## Table of computed maximum zone-centre phonon frequency without LO shift, elastic constant C11, density and elastic constant C33 for crystals that contain hydrogen

We report the maximum zone-centre phonon frequency without LO shift, elastic constant C11, density and elastic constant C33 of 13 crystals that contain hydrogen. Every value results from a calculation with MACE-MPA-0+D3(BJ) in MACE.

```
crystal	max. phonon at Γ, no LO shift (cm⁻¹)	C11 (GPa)	density (g/cm³)	C33 (GPa)
Cd3H4O5 (P-3m1)	3727.2	99.56	5.3	45
K4NiPtH4 (P4/mmm)	1963.1	28.67	3.5	34
K2CdH2Br2 (P4/mmm)	927.1	48.78	3.4	18
Li2PdH4 (I4/mmm)	1824.4	102.16	3.3	82
K2ZnH2Br2 (P4/mmm)	931.1	47.88	3.2	33
RbInH4 (I-4m2)	1645.0	15.82	3.1	32
Na2InH4ClO4 (P4/nmm)	3530.5	35.99	2.7	42
Na2GaH4ClO4 (P4/nmm)	3517.3	40.20	2.5	50
K2SrH2Br2 (P4/mmm)	1230.5	37.41	2.5	6
K2CaH2Br2 (P4/mmm)	1115.4	45.34	2.4	25
MgH2O2 (P-3m1)	3759.9	178.45	2.4	97
Li2NiH4 (I4/mmm)	1908.1	112.10	2.3	67
Na2ScH4ClO4 (P4/nmm)	3514.8	31.28	2.0	40
```

A higher maximum zone-centre phonon frequency without LO shift mostly goes with a higher elastic constant C33 in this set. Na2InH4ClO4 and Li2PdH4 illustrate a departure: the maximum zone-centre phonon frequency without LO shift is 3530.5 cm⁻¹ for Na2InH4ClO4 and 1824.4 cm⁻¹ for Li2PdH4, but the elastic constant C33 of Na2InH4ClO4 (42 GPa) is lower than that of Li2PdH4 (82 GPa). Averaged over the 5 crystals that contain oxygen, the maximum zone-centre phonon frequency without LO shift is 3609.9 cm⁻¹. The other crystals give a mean of 1443.1 cm⁻¹.